# Mean nearest-neighbour distance and surface energy computed for films that contain nitrogen

The table lists the mean nearest-neighbour distance and surface energy of 12 films that contain nitrogen, calculated with MACE-MPA-0 in MACE.

| crystal | crystal structure | film | mean nearest-neighbour distance (Å) | surface energy (J/m²) |
|---|---|---|---|---|
| BN(11-20) | wurtzite | 7.7 Å | 1.5041 | 2.8 |
| GaAlN2(100) | Pca2_1 | 13.6 Å | 1.8779 | 1.8 |
| YAl2InN4(11-20) | P3m1 | 8.5 Å | 1.9483 | 0.8 |
| HfVN2(11-20) | P-6m2 | 4.4 Å | 2.0024 | 1.9 |
| HfTiCN(11-20) | R3m | 6.3 Å | 2.0415 | 2.9 |
| ScAl2InN4(110) | Imma | 4.3 Å | 2.0538 | 0.8 |
| TiNbCN(11-20) | R3m | 4.6 Å | 2.0911 | 2.8 |
| In6PN5(10-10) | P31m | 10.9 Å | 2.1715 | 1.1 |
| Y2ScInN4(010) | Cm | 8.4 Å | 2.2087 | 1.9 |
| YSc2N3(001) | Cmcm | 7.0 Å | 2.2159 | 1.1 |
| ScN(001) | rock salt | 20.3 Å | 2.2166 | 1.4 |
| Nb4CS2N(11-20) | P-3m1 | 5.0 Å | 2.2257 | 1.5 |

The mean surface energy is 2.4 J/m² among the 3 crystals that contain carbon and 1.5 J/m² among the rest. In this table the surface energy and the mean nearest-neighbour distance show no clear relation.